### Computed shear modulus, elastic constant C11 and elastic constant C12 for crystals of two elements

For 18 crystals of two elements, the shear modulus, elastic constant C11 and elastic constant C12 were calculated with r2SCAN using the unnamed code, and the results are given in the following table.

| crystal | shear modulus (GPa) | C11 (GPa) | C12 (GPa) |
|---|---|---|---|
| IrRu (P-3m1) | 167.26 | 635.8 | 215 |
| TaN (rock salt) | 116.37 | 758.3 | 151 |
| PdRu (P-3m1) | 82.84 | 409.3 | 192 |
| CoSi2 (fluorite) | 78.15 | 267.7 | 162 |
| SnO2 (fluorite) | 68.20 | 558.2 | 63 |
| AlP (NiAs type) | 55.46 | 198.8 | 75 |
| LuS (rock salt) | 49.83 | 281.1 | 27 |
| PtSn (NiAs type) | 48.65 | 187.8 | 134 |
| ZnO (wurtzite) | 42.00 | 209.9 | 129 |
| PtSb (NiAs type) | 33.69 | 181.2 | 120 |
| PtBi (NiAs type) | 33.34 | 154.1 | 104 |
| PbSe (rock salt) | 29.53 | 128.1 | 13 |
| PtAs (NiAs type) | 22.87 | 191.4 | 132 |
| AuSn (NiAs type) | 22.74 | 108.3 | 78 |
| InSb (zinc blende) | 22.50 | 63.6 | 34 |
| MgS (zinc blende) | 21.22 | 75.2 | 52 |
| CdS (zinc blende) | 17.08 | 72.8 | 54 |
| CdO (wurtzite) | 15.36 | 142.2 | 111 |

The table showed a tendency for the elastic constant C11 to be higher in crystals where the shear modulus was higher. One exception was InSb, whose shear modulus of 22.50 GPa was higher than the 15.36 GPa of CdO, while its elastic constant C11, 63.6 GPa, was lower than that of CdO, 142.2 GPa. The shear modulus ranged from 15.36 GPa for CdO to 167.26 GPa for IrRu.